Listed here are the Fermi velocity and lattice parameter a of 7 crystals of space group P6/mmm. All values were obtained from PBE+D3(BJ) calculations run in VASP 6.6.1.

```
crystal  mean Fermi velocity (×10⁵ m/s)   a (Å)
LaCu2                               5.3  4.3033
BaSi2                               5.5  4.0801
BaAu2                               7.1  4.8548
LiCu2                              10.0  4.1503
LiZn2                              10.1  4.3269
NaZn2                              10.1  4.6327
MgCu2                              10.3  4.1945
```

The lowest Fermi velocity is obtained for LaCu2 (5.3 ×10⁵ m/s) and the highest Fermi velocity for MgCu2 (10.3 ×10⁵ m/s). When lattice parameter a is compared with Fermi velocity, no clear pattern is found for these crystals. Similar lattice parameter a does not mean similar Fermi velocity here: LaCu2 and LiZn2 are at 4.3033 Å and 4.3269 Å in lattice parameter a, but at 5.3 ×10⁵ m/s and 10.1 ×10⁵ m/s in Fermi velocity.